For 9 crystals that contain chlorine, the bulk modulus, mean nearest-neighbour distance and minimum direct gap given below were obtained from GFN1-xTB calculations carried out in tblite.

```
crystal,structure,bulk modulus (GPa),mean nearest-neighbour distance (Å),minimum direct gap (eV)
NaAg3Cl4,P-43m,30.38,2.5648,3.15
AgCl,rock salt,63.23,2.7900,3.13
Ag4Br3Cl,Pm-3m,54.69,2.8993,3.08
CdAg6Cl8,Fm-3m,55.46,2.6488,2.09
Ag3Br2Cl,P-3m1,56.23,2.8623,1.94
Ag2ICl,R-3m,55.46,2.9006,1.50
CuAg3Br2Cl2,R-3m,63.64,2.7607,1.22
Cu2ICl,R-3m,73.71,2.6967,1.00
CuAg3Cl4,R-3m,66.70,2.7014,0.79
```

Bulk modulus and minimum direct gap are negatively correlated in this set: crystals whose bulk modulus is higher mostly have a smaller minimum direct gap. The trend does not hold for AgCl and Ag2ICl. Although the bulk modulus of AgCl, 63.23 GPa, is higher than that of Ag2ICl, 55.46 GPa, the minimum direct gap of AgCl (3.13 eV) is larger than that of Ag2ICl (1.50 eV). The 3 crystals that contain copper have a mean minimum direct gap of 1.00 eV, compared with 2.48 eV for the others. A similar bulk modulus does not imply a similar minimum direct gap: Ag4Br3Cl and CdAg6Cl8 agree closely in bulk modulus (54.69 GPa and 55.46 GPa), yet their minimum direct gaps are 3.08 eV and 2.09 eV.